**Calculated band gap and net spin moment per atom of crystals of four elements**

The table lists the band gap and net spin moment per atom of 6 crystals of four elements, calculated with PBEsol+U in Quantum ESPRESSO. Before these calculations, all structures had been relaxed with PBEsol. The formula alone fixes the mean atomic mass, so it is not a result of the calculations.

| crystal | structure | mean atomic mass (u) | band gap (eV) | net moment per atom (μB) |
|---|---|---|---|---|
| Ba2NiWO6 | Fm-3m | 61 | 2.8 | 0.20 |
| CsRbMnF6 | F-43m | 43 | 3.0 | 0.33 |
| Sr3VMnO8 | R3m | 38 | 1.4 | 0.15 |
| CsKMnF6 | F-43m | 38 | 3.0 | 0.33 |
| CsNaMnF6 | F-43m | 36 | 3.0 | 0.33 |
| Li2MnSiO4 | I-42m | 20 | 2.7 | 0.00 |

Band gap and net spin moment per atom tend to rise together, with a larger band gap mostly paired with a larger net spin moment per atom. Exceptions exist. For Li2MnSiO4, the band gap is 2.7 eV and the net spin moment per atom 0.00 μB, for Sr3VMnO8 they are 1.4 eV and 0.15 μB, so the band gap of Li2MnSiO4 is larger while its net spin moment per atom is smaller. The mean net spin moment per atom is 0.12 μB among the 3 crystals that contain oxygen and 0.33 μB among the rest.